Calculations with PET-OMAD-S in UPET 0.3.1 supply the maximum zone-centre phonon frequencies without LO shift of 6 crystals of space group R3m that contain carbon, and these values make up the table below. The mean atomic mass is given for reference. It is determined by the formula rather than by the calculations. Calculations such as these cannot tell us whether every crystal listed can actually be made, and some are known only on paper.

| crystal | max. phonon at Γ, no LO shift (cm⁻¹) | mean atomic mass (u) |
|---|---|---|
| Lu4TeSeC2 | 566 | 116 |
| NbSiGeC | 663 | 51 |
| Sc4TeSeC2 | 672 | 51 |
| Hf3GeSnC3 | 712 | 95 |
| Ta3GeSnC3 | 716 | 96 |
| GePb4C5 | 1428 | 96 |

The maximum zone-centre phonon frequency without LO shift is highest for GePb4C5, which reaches 1428 cm⁻¹, and lowest for Lu4TeSeC2, which has 566 cm⁻¹. No consistent connection between the mean atomic mass and the maximum zone-centre phonon frequency without LO shift can be discerned in these data. The mean atomic mass hardly distinguishes Hf3GeSnC3 (95 u) from GePb4C5 (96 u). The maximum zone-centre phonon frequency without LO shift, however, does: 712 cm⁻¹ for Hf3GeSnC3, 1428 cm⁻¹ for GePb4C5.